Below are 20 crystals of the CdI2 type. Their density and lattice parameter a come from calculations with rVV10 in the unnamed code. The mean atomic mass is not a calculated result. It follows from the formula.

```json
[
  {"crystal": "MnCl2", "mean atomic mass (u)": 42, "density (g/cm³)": 3.06, "a (Å)": 3.7054},
  {"crystal": "FeCl2", "mean atomic mass (u)": 42, "density (g/cm³)": 3.34, "a (Å)": 3.5452},
  {"crystal": "NiS2", "mean atomic mass (u)": 41, "density (g/cm³)": 4.20, "a (Å)": 3.4191},
  {"crystal": "NbS2", "mean atomic mass (u)": 52, "density (g/cm³)": 4.38, "a (Å)": 3.4095},
  {"crystal": "MgI2", "mean atomic mass (u)": 93, "density (g/cm³)": 4.45, "a (Å)": 4.1944},
  {"crystal": "Al2Ni", "mean atomic mass (u)": 38, "density (g/cm³)": 4.50, "a (Å)": 2.8017},
  {"crystal": "SnI2", "mean atomic mass (u)": 124, "density (g/cm³)": 4.99, "a (Å)": 7.8632},
  {"crystal": "Se2C", "mean atomic mass (u)": 57, "density (g/cm³)": 5.35, "a (Å)": 3.1553},
  {"crystal": "GeSe2", "mean atomic mass (u)": 77, "density (g/cm³)": 5.42, "a (Å)": 3.7135},
  {"crystal": "SiTe2", "mean atomic mass (u)": 94, "density (g/cm³)": 5.47, "a (Å)": 3.8404},
  {"crystal": "CdI2", "mean atomic mass (u)": 122, "density (g/cm³)": 5.55, "a (Å)": 4.3124},
  {"crystal": "VSe2", "mean atomic mass (u)": 70, "density (g/cm³)": 5.56, "a (Å)": 3.4148},
  {"crystal": "CoI2", "mean atomic mass (u)": 104, "density (g/cm³)": 5.65, "a (Å)": 4.0361},
  {"crystal": "Al2Ru", "mean atomic mass (u)": 52, "density (g/cm³)": 5.65, "a (Å)": 2.8914},
  {"crystal": "PbBr2", "mean atomic mass (u)": 122, "density (g/cm³)": 5.74, "a (Å)": 4.4492},
  {"crystal": "NiSe2", "mean atomic mass (u)": 72, "density (g/cm³)": 6.29, "a (Å)": 3.6274},
  {"crystal": "TaS2", "mean atomic mass (u)": 82, "density (g/cm³)": 6.81, "a (Å)": 3.4060},
  {"crystal": "PdSe2", "mean atomic mass (u)": 88, "density (g/cm³)": 6.95, "a (Å)": 3.8322},
  {"crystal": "MoTe2", "mean atomic mass (u)": 117, "density (g/cm³)": 7.31, "a (Å)": 3.5826},
  {"crystal": "IrTe2", "mean atomic mass (u)": 149, "density (g/cm³)": 9.55, "a (Å)": 4.0173}
]
```

Crystals with a larger lattice parameter a mostly have a higher mean atomic mass as well. This is a trend, not a strict rule. MnCl2 does not fit the trend when compared with TaS2. It has the larger lattice parameter a of the two (3.7054 Å and 3.4060 Å). However, its mean atomic mass is lower (42 u and 82 u). The mean lattice parameter a is 5.1015 Å for the 4 crystals that contain iodine. It is 3.5507 Å for the other crystals.